### Crystals of space group R-3m that contain zirconium and their formation energy, lattice parameter a and density of states near the Fermi level

Here we compare 6 crystals of space group R-3m that contain zirconium. For each, the table gives the formation energy, lattice parameter a and density of states near the Fermi level. These were calculated with PW91, using SIESTA 5.4.2.

| crystal | formation energy (eV/atom) | a (Å) | DOS within 0.2 eV of the Fermi level (states/eV per atom) |
|---|---|---|---|
| Li5Zr2 | 0.3597 | 4.8443 | 0.7 |
| ZrHfC2 | -1.0263 | 3.3132 | 0.1 |
| ZrAlC2 | -0.1520 | 3.2746 | 0.6 |
| ZrMoN2 | -1.2126 | 3.2082 | 0.6 |
| ZrNbN2 | -1.6363 | 3.1978 | 0.4 |
| ZrWN2 | -1.0656 | 3.1971 | 0.5 |

A larger lattice parameter a usually means a higher formation energy in this table. The link is a tendency, not an exact one. One exception is ZrHfC2 against ZrAlC2. ZrHfC2 has the larger lattice parameter a (3.3132 Å against 3.2746 Å). Yet its formation energy is lower: -1.0263 eV/atom against -0.1520 eV/atom. Of all crystals in the table, Li5Zr2 has the largest lattice parameter a, at 4.8443 Å. The smallest lattice parameter a belongs to ZrWN2, at 3.1971 Å. ZrHfC2 and ZrAlC2 are a useful pair. They share nearly the same lattice parameter a (3.3132 Å and 3.2746 Å). Yet their formation energy is clearly different (-1.0263 eV/atom and -0.1520 eV/atom). Among the crystals that contain nitrogen, 3 in all, the mean lattice parameter a is 3.2010 Å. Among the remaining ones it is 3.8107 Å.